## Crystals that contain germanium: band gap and effective electron mass

For 18 crystals that contain germanium we calculated the band gap and effective electron mass with r2SCAN+rVV10 in VASP, and the results are gathered in the table below. Structure relaxation was done separately with rev-vdW-DF2 before the calculations shown here.

```
crystal,band gap (eV),electron mass (mₑ)
Ge3TeSeS (P3m1),0.59,0.277
GeBi3SbS7 (P3m1),0.73,0.254
YbGePI (R3m),0.96,0.446
Ge2Bi3SbTe8 (Pm),0.55,0.110
Y2Ge2Te5 (P-3m1),0.98,0.635
Ge2SbSe2I3 (Cmcm),0.73,0.302
GePbS2 (Pmc2_1),1.35,0.337
Ge4SnTe4S (R3m),0.67,0.207
Ge2Sb2Te4S (R3m),0.43,0.232
GeBi2Sb2S7 (P-3m1),0.59,0.243
GeBiSbTe4 (Cm),0.32,0.252
GeBi3SbSe7 (P3m1),0.43,0.162
Ge2SeS (Amm2),0.56,0.277
Ge4Se3S (Pmm2),0.54,0.242
GeSnO2 (P4mm),0.87,0.279
Ge2BiAsTe5 (P3m1),0.31,0.105
Ge3SnSe2S2 (Pm),0.93,0.233
MgGeO2 (Cmc2_1),2.21,0.402
```

- Y2Ge2Te5 shows the largest effective electron mass in this set, 0.635 mₑ, and Ge2BiAsTe5 the smallest, 0.105 mₑ.
- Sorting the table by effective electron mass shows the band gap mostly rising with it, so crystals with a larger effective electron mass usually have a larger band gap.
- Ge3TeSeS and Ge3SnSe2S2 break the pattern: Ge3TeSeS has the larger effective electron mass of the two (0.277 mₑ versus 0.233 mₑ), and still its band gap (0.59 eV) is smaller than that of Ge3SnSe2S2 (0.93 eV).
- GeBiSbTe4 and Ge4SnTe4S also go against the tendency. The effective electron mass of GeBiSbTe4 is larger at 0.252 mₑ, compared with 0.207 mₑ for Ge4SnTe4S, but its band gap is smaller, 0.32 eV against 0.67 eV.
- If we separate out the 6 crystals that contain bismuth, their mean effective electron mass is 0.188 mₑ, against 0.322 mₑ for the remainder of the table.